**Results for films that contain aluminium: work function and density of states near the Fermi level**

The following values of work function and density of states near the Fermi level were obtained from PBEsol calculations in GPAW 26.7.0 for 6 films that contain aluminium.

```
crystal,crystal structure,film,work function (eV),DOS within 0.2 eV of the Fermi level (states/eV per atom)
Ti4AlCdC2(11-20),P-6m2,4.6 Å,3.701,0.9
Al2CuIr(110),P4/mmm,6.3 Å,4.828,0.4
TiAl6Ni(010),C2/m,7.8 Å,4.255,0.7
TiTaAl2(110),Pmmm,4.6 Å,4.658,1.3
Al6Ag(100),C2/m,4.3 Å,4.448,0.5
TiAlW(001),Fmm2,14.0 Å,4.528,1.1
```

Of all crystals listed, Al2CuIr(110) has the largest work function (4.828 eV), while Ti4AlCdC2(11-20) has the smallest (3.701 eV). There is no clear tendency linking the work function to the density of states near the Fermi level here.